### Elastic constant C11 and volume per atom of crystals of two elements

Here we look at 10 crystals of two elements. For each of them the table gives the elastic constant C11 and volume per atom, calculated with MACE-MPA-0 in MACE 0.3.16.

| crystal | structure | C11 (GPa) | volume per atom (Å³) |
|---|---|---|---|
| LaTe | rock salt | 139.7 | 34.10 |
| BaMg4 | I4/mmm | 24.5 | 32.06 |
| NaPb3 | Cu3Au type | 46.2 | 29.83 |
| Ge7Pb | I-42m | 82.6 | 25.25 |
| PtP2 | Pa-3 | 392.1 | 15.95 |
| Al7Ni3 | Im-3m | 216.8 | 14.68 |
| NbCo | CsCl type | 153.0 | 14.63 |
| ZnNi | CsCl type | 146.0 | 12.07 |
| Fe4Co3 | R-3m | 240.6 | 11.74 |
| Mn5Fe3 | I4/mmm | 304.4 | 10.78 |

There is a tendency in the table for the volume per atom to be smaller where the elastic constant C11 is higher. The tendency is not without exceptions. Compare PtP2 with ZnNi: the elastic constant C11 of PtP2, 392.1 GPa, is higher than the 146.0 GPa of ZnNi, and yet the volume per atom of PtP2, 15.95 Å³, is larger than that of ZnNi, 12.07 Å³.

Likewise, LaTe has a higher elastic constant C11 than NaPb3 (139.7 GPa and 46.2 GPa), and still its volume per atom is larger, at 34.10 Å³ for LaTe and 29.83 Å³ for NaPb3. The elastic constant C11 ranges from 24.5 GPa for BaMg4 to 392.1 GPa for PtP2.